# Crystals of space group P-6 that contain phosphorus and their calculated volume per atom and elastic constant C33

Calculations with PET-OMAD-S in UPET supply the volume per atom and elastic constant C33 of the 8 crystals of space group P-6 that contain phosphorus shown below.

```
crystal     volume per atom (Å³)  C33 (GPa)
Zr3Si3P8                   18.70       41.3
Ag3Pb3AsP2                 21.24       91.9
Cd3Ag3AsP2                 18.58      100.1
TaNbP2                     17.54      267.6
TaNbMoP3                   15.01      398.7
TaReMoP3                   14.38      405.1
TaVMoP3                    14.14      417.7
TaWMoP3                    14.57      428.1
```

A tendency is apparent: the volume per atom is mostly smaller in those crystals where the elastic constant C33 is higher. Compare Ag3Pb3AsP2 and Zr3Si3P8: the elastic constant C33 is higher for Ag3Pb3AsP2 (91.9 GPa against 41.3 GPa), whereas the volume per atom of Ag3Pb3AsP2 is larger (21.24 Å³ against 18.70 Å³). This does not follow the tendency. The volume per atom ranges from 14.14 Å³ for TaVMoP3 to 21.24 Å³ for Ag3Pb3AsP2. Taking separately the 4 crystals that contain molybdenum, one obtains a mean volume per atom of 14.53 Å³. The remaining crystals give 19.02 Å³.